Minimum direct gap, electron affinity and ionisation energy in films with (11-20) faces that contain sulfur, computed values

Each row is one of 7 films with (11-20) faces that contain sulfur. The columns give the minimum direct gap, electron affinity and ionisation energy. These are calculated values (PBEsol, VASP). Structure relaxation was a separate step. It used another method, PBE.

```json
[
  {"crystal": "KYS2(11-20)", "crystal structure": "R-3m", "film": "8.1 Å", "minimum direct gap (eV)": 2.478, "electron affinity (eV)": 2.26, "ionisation energy (eV)": 4.734},
  {"crystal": "KScTeS(11-20)", "crystal structure": "R3m", "film": "4.1 Å", "minimum direct gap (eV)": 2.101, "electron affinity (eV)": 2.98, "ionisation energy (eV)": 5.077},
  {"crystal": "NaLiAl2S4(11-20)", "crystal structure": "P3m1", "film": "9.6 Å", "minimum direct gap (eV)": 2.257, "electron affinity (eV)": 3.54, "ionisation energy (eV)": 5.795},
  {"crystal": "CdHgSeS(11-20)", "crystal structure": "P3m1", "film": "6.5 Å", "minimum direct gap (eV)": 1.436, "electron affinity (eV)": 4.40, "ionisation energy (eV)": 5.835},
  {"crystal": "CdHgS2(11-20)", "crystal structure": "R3m", "film": "8.4 Å", "minimum direct gap (eV)": 1.086, "electron affinity (eV)": 4.76, "ionisation energy (eV)": 5.845},
  {"crystal": "Ba2ScTaS6(11-20)", "crystal structure": "R-3", "film": "14.1 Å", "minimum direct gap (eV)": 0.945, "electron affinity (eV)": 4.97, "ionisation energy (eV)": 5.904},
  {"crystal": "CdS(11-20)", "crystal structure": "wurtzite", "film": "8.4 Å", "minimum direct gap (eV)": 1.781, "electron affinity (eV)": 4.37, "ionisation energy (eV)": 6.149}
]
```

CdS(11-20) has the highest ionisation energy in the table, with 6.149 eV. KYS2(11-20) has the lowest ionisation energy, with 4.734 eV. Compare the ionisation energy and electron affinity columns. Mostly, where the ionisation energy is higher, the electron affinity is larger too. The trend is not strict. For CdS(11-20) the ionisation energy is 6.149 eV, for CdHgS2(11-20) it is 5.845 eV. So CdS(11-20) has the higher ionisation energy. But the electron affinity of CdS(11-20) (4.37 eV) is smaller than that of CdHgS2(11-20) (4.76 eV).